### Minimum direct gaps for a set of crystals of space group I-42m

In GPAW, we ran HSE06@PBE calculations on 9 crystals of space group I-42m. The table holds the resulting minimum direct gaps. Before these calculations, the structures had been relaxed with another method, PBEsol. The mean atomic mass in the table is not a result of the calculations. It follows directly from the chemical formula.

```
crystal	mean atomic mass (u)	minimum direct gap (eV)
CaLi2SiO4	18	7.73
Si7C	26	0.95
CaHfAl2O6	37	4.99
Si7Sn	39	1.15
Li2ZnSnS4	41	2.88
SrHfAl2O6	42	5.06
K2HgSnTe4	113	1.30
Rb2HgSnTe4	125	1.52
Cs2HgSnTe4	137	1.77
```

Of all crystals in the table, CaLi2SiO4 has the largest minimum direct gap (7.73 eV), and Si7C has the smallest minimum direct gap (0.95 eV). If you sort the crystals by mean atomic mass, the minimum direct gap column shows no clear pattern. Look at the series K2HgSnTe4 1.30 eV, Rb2HgSnTe4 1.52 eV, Cs2HgSnTe4 1.77 eV. One element goes down its group from left to right, and the minimum direct gap increases every time. Among the crystals in the table, 3 contain oxygen. Their mean minimum direct gap is 5.93 eV, compared with 1.59 eV for all others.